Maximum zone-centre phonon frequency without LO shift, mean nearest-neighbour distance, formation energy and minimum optical phonon frequency of crystals of space group Fm-3m: calculated values

Calculations were carried out with MACE 0.3.16 at the MACE-MPA-0 level for 18 crystals of space group Fm-3m. The maximum zone-centre phonon frequency without LO shift, mean nearest-neighbour distance, formation energy and minimum optical phonon frequency obtained are listed below.

| crystal | max. phonon at Γ, no LO shift (cm⁻¹) | mean nearest-neighbour distance (Å) | formation energy (eV/atom) | min. optical phonon at Γ (cm⁻¹) |
|---|---|---|---|---|
| SrHf2PbO6 | 808 | 2.2472 | −3.119 | −158.7 |
| Sr2LaZrO6 | 729 | 2.3185 | −2.950 | −211.7 |
| KScTi2O6 | 886 | 2.0912 | −2.806 | −320.2 |
| Na2TaNbO6 | 932 | 2.1591 | −2.679 | −116.8 |
| La2ScBiO6 | 746 | 2.2450 | −2.590 | −288.0 |
| Ba2TiPbO6 | 691 | 2.2026 | −2.520 | 47.3 |
| ScTaSn2O6 | 795 | 2.1837 | −2.418 | −183.1 |
| Sr2NbPbO6 | 691 | 2.2381 | −2.400 | −207.6 |
| Ca2SbPO6 | 810 | 1.9958 | −2.137 | −211.9 |
| ZrRuPb2O6 | 756 | 2.1879 | −1.845 | −122.9 |
| Li3YBr6 | 219 | 2.9584 | −1.550 | −189.3 |
| LiOsGe2O6 | 768 | 2.0699 | −1.011 | −261.0 |
| Mg2Sc6O | 331 | 2.4604 | −0.669 | 73.8 |
| GaPt7 | 193 | 2.7963 | −0.239 | 33.1 |
| GaFe3 | 235 | 2.5191 | −0.113 | 194.8 |
| FeNi7 | 284 | 2.4985 | −0.028 | 133.8 |
| FeSi3 | 299 | 2.5149 | 0.268 | −69.6 |
| Ag3Mo | 153 | 2.8468 | 0.644 | 103.9 |

The maximum zone-centre phonon frequency without LO shift and the mean nearest-neighbour distance are found to change in opposite directions in most cases. A departure from this tendency is seen for SrHf2PbO6 and Ba2TiPbO6. Although the maximum zone-centre phonon frequency without LO shift of SrHf2PbO6 (808 cm⁻¹) is higher than that of Ba2TiPbO6 (691 cm⁻¹), its mean nearest-neighbour distance is larger, at 2.2472 Å against 2.2026 Å. Any negative frequency in the table is to be read as an imaginary frequency. It is taken to show that the structure, in this form, is not stable.